Electron affinity, ionisation energy and band gap of films that contain silicon

All of the numbers in the following table come from calculations with HSE06, run in Quantum ESPRESSO. They give the electron affinity, ionisation energy and band gap of 6 films that contain silicon. It is important to know that the atomic positions and cell shapes came from an earlier relaxation with r2SCAN.

| crystal | crystal structure | film | electron affinity (eV) | ionisation energy (eV) | band gap (eV) |
|---|---|---|---|---|---|
| SiC(100) | C2/m | 14.9 Å | 3.182 | 4.572 | 1.390 |
| La3SiI5(010) | P-1 | 8.7 Å | 3.222 | 4.220 | 0.998 |
| CrSi2(0001) | P6_222 | 10.5 Å | 3.896 | 4.211 | 0.315 |
| SiO2(001) | rutile | 4.0 Å | 4.183 | 8.075 | 3.892 |
| TiSi3C4(11-20) | P3m1 | 4.7 Å | 4.478 | 4.963 | 0.485 |
| TiSiO4(010) | Cmmm | 12.6 Å | 6.149 | 8.774 | 2.625 |

The band gap and the ionisation energy generally go up together here: where the band gap is larger, the ionisation energy is usually higher too. We should not expect the rule to hold for every pair. For SiC(100) and TiSi3C4(11-20), the band gap values are 1.390 eV and 0.485 eV, so SiC(100) has the larger one, but the ionisation energy values are 4.572 eV and 4.963 eV, and the ionisation energy of SiC(100) is lower. Reading down the column, we find that the ionisation energy is highest for TiSiO4(010), at 8.774 eV, and lowest for CrSi2(0001), at 4.211 eV.